Calculated minimum optical phonon frequency, Young's modulus and bulk modulus of crystals that contain selenium

We report the calculated minimum optical phonon frequency, Young's modulus and bulk modulus of 14 crystals that contain selenium. All values come from PBE+D3(BJ) runs in VASP.

| crystal | structure | min. optical phonon at Γ (cm⁻¹) | Young's modulus (GPa) | bulk modulus (GPa) |
|---|---|---|---|---|
| GeSeS | P2_1/m | 88.93 | 58.0 | 39.12 |
| HfSeS | P2_1/m | 58.66 | 64.5 | 36.71 |
| MgAl2Se2S2 | R-3m | 41.27 | 52.9 | 38.66 |
| GaIn3TeSe3 | Pm | 38.18 | 38.8 | 26.76 |
| HgSe | P3_221 | 28.24 | 37.9 | 29.77 |
| ZrHfSe4 | P-3m1 | 26.66 | 65.6 | 37.07 |
| TaMoSe2S2 | P-6m2 | 24.11 | 88.3 | 56.76 |
| Hf2Se3S | P3m1 | 23.61 | 66.0 | 37.79 |
| TiSnSe4 | P3m1 | 22.44 | 48.3 | 34.95 |
| Hf3Se2S4 | P3m1 | 20.16 | 67.8 | 39.03 |
| P2Se3 | P2_1/c | 19.48 | 36.4 | 20.51 |
| GaSe | P6_3mc | 12.85 | 48.9 | 31.98 |
| In2Se3 | R-3m | -55.50 | 54.4 | 40.17 |
| HfPtSe4 | P2/m | -86.29 | 57.0 | 39.01 |

The Young's modulus and the minimum optical phonon frequency show no clear relation in this table. GeSeS has the highest minimum optical phonon frequency in the table at 88.93 cm⁻¹, while HfPtSe4 has the lowest at -86.29 cm⁻¹.

In the table of phonon frequencies, a negative value represents an imaginary frequency. Such a mode shows that the structure is unstable in the given form. Calculations of this kind do not establish whether all of these crystals can be synthesised, and some exist only on paper.